**Crystals that contain lead: calculated effective hole mass and band gap**

This table collects calculated effective hole mass and band gap for 6 crystals that contain lead, obtained with vdW-DF-cx in SIESTA. The structures were not relaxed with the method used here but with PBEsol. The mean atomic mass column is derived from the formula, not from the calculations.

```
crystal	structure	mean atomic mass (u)	hole mass (mₑ)	band gap (eV)
TiSnPb2O6	P4mm	67.7	0.68	1.71
Sr2HfPbO6	P4/mmm	65.7	0.66	0.73
Si3Pb3N8	R3	58.4	1.36	0.31
Si2SnPbO8	Pm	42.5	3.36	0.66
CdPbSeS	R3m	107.7	0.47	0.59
Cs2GePbI6	Fm-3m	130.7	0.07	0.72
```

The effective hole mass ranges from 0.07 mₑ for Cs2GePbI6 to 3.36 mₑ for Si2SnPbO8. As a tendency, the mean atomic mass and the effective hole mass move in opposite directions. TiSnPb2O6 has a higher mean atomic mass than Sr2HfPbO6, 67.7 u against 65.7 u. Its effective hole mass is nevertheless larger, 0.68 mₑ against 0.66 mₑ.